## Substitution energy and change in volume per atom of point defects in crystals that contain scandium

This table holds calculated values for 7 point defects in crystals that contain scandium. It gives their substitution energy and change in volume per atom. PBEsol in Quantum ESPRESSO 7.5 was used.

| crystal | crystal structure | defect | substitution energy (eV) | change in volume (%) |
|---|---|---|---|---|
| YSc2N3 | I4/mmm | O-doped, cell of 30 atoms | -3.16 | -0.4 |
| ScRu | CsCl type | Zr-doped, cell of 32 atoms | -0.57 | 0.4 |
| ScAlGa2N4 | P-42m | Pb-doped, cell of 32 atoms | 3.59 | 3.4 |
| Sc2ZrAs2S2 | Pmmm | N-doped, cell of 28 atoms | 1.87 | -0.3 |
| ScAu2 | I4/mmm | Mg-doped, cell of 27 atoms | 1.24 | -0.3 |
| ScTaO4 | I-4m2 | Cl-doped, cell of 30 atoms | 3.66 | 2.8 |
| Sc5AlN6 | P2/m | O-doped, cell of 24 atoms | -2.93 | -0.5 |

- Crystals with a higher substitution energy mostly have a larger change in volume per atom.
- Compare N-doped Sc2ZrAs2S2 and Zr-doped ScRu. N-doped Sc2ZrAs2S2 has a higher substitution energy, 1.87 eV against -0.57 eV. Yet its change in volume per atom is smaller, -0.3 % against 0.4 %.
- The substitution energy ranges from -3.16 eV for O-doped YSc2N3 to 3.66 eV for Cl-doped ScTaO4.
- Mean substitution energy of the 3 crystals that contain nitrogen: -0.83 eV. Mean substitution energy of the others: 1.55 eV.

We treat neutral defects only. The energies assume exchange of atoms with the pure elements.